Calculated maximum zone-centre phonon frequency without LO shift, formation energy, c-axis product of resistivity and mean free path and basal-plane Drude plasma energy for crystals that contain vanadium

For 12 crystals that contain vanadium, we calculated the maximum zone-centre phonon frequency without LO shift, formation energy, c-axis product of resistivity and mean free path and basal-plane Drude plasma energy with PBEsol, using GPAW, and collect the results here.

| crystal | structure | max. phonon at Γ, no LO shift (cm⁻¹) | formation energy (eV/atom) | c-axis product of resistivity and mean free path (×10⁻¹⁶ Ω m²) | basal-plane Drude plasma energy (eV) |
|---|---|---|---|---|---|
| Nb2V | I4/mmm | 206 | 0.042 | 5.580 | 7.73 |
| NbV3 | P4/mmm | 270 | 0.056 | 3.679 | 7.48 |
| V3Mo | P4/mmm | 296 | -0.062 | 4.105 | 7.30 |
| TiVB2 | P4/mmm | 689 | -0.381 | 8.402 | 5.89 |
| V2B | CdI2 type | 666 | -0.164 | 13.877 | 4.84 |
| TiVC2 | P4/mmm | 689 | -0.685 | 8.066 | 4.73 |
| V2GeC | R3m | 688 | -0.533 | 14.233 | 4.63 |
| ZrVC2 | P4/mmm | 730 | -0.510 | 7.856 | 4.14 |
| VWSi3Ge | P4mm | 400 | -0.379 | 47.692 | 3.79 |
| TiVSi2 | P4/mmm | 441 | -0.237 | 11.154 | 3.35 |
| TiVGe2 | P4/mmm | 327 | -0.222 | 11.756 | 2.99 |
| VN | WC type | 608 | -1.326 | 57.028 | 1.77 |

The highest maximum zone-centre phonon frequency without LO shift in the table belongs to ZrVC2 (730 cm⁻¹), the lowest to Nb2V (206 cm⁻¹). On the whole, entries whose formation energy is higher show a lower maximum zone-centre phonon frequency without LO shift. TiVB2 runs against this trend: its formation energy is higher than that of VN (-0.381 eV/atom against -1.326 eV/atom), yet its maximum zone-centre phonon frequency without LO shift, at 689 cm⁻¹, is higher than the 608 cm⁻¹ of VN. A further case is V2B against VWSi3Ge. With -0.164 eV/atom, V2B has the higher formation energy (against -0.379 eV/atom), but its maximum zone-centre phonon frequency without LO shift is higher, at 666 cm⁻¹ compared with 400 cm⁻¹. Taken as a group, the 3 crystals that contain carbon have a mean maximum zone-centre phonon frequency without LO shift of 702 cm⁻¹, while the others have one of 434 cm⁻¹.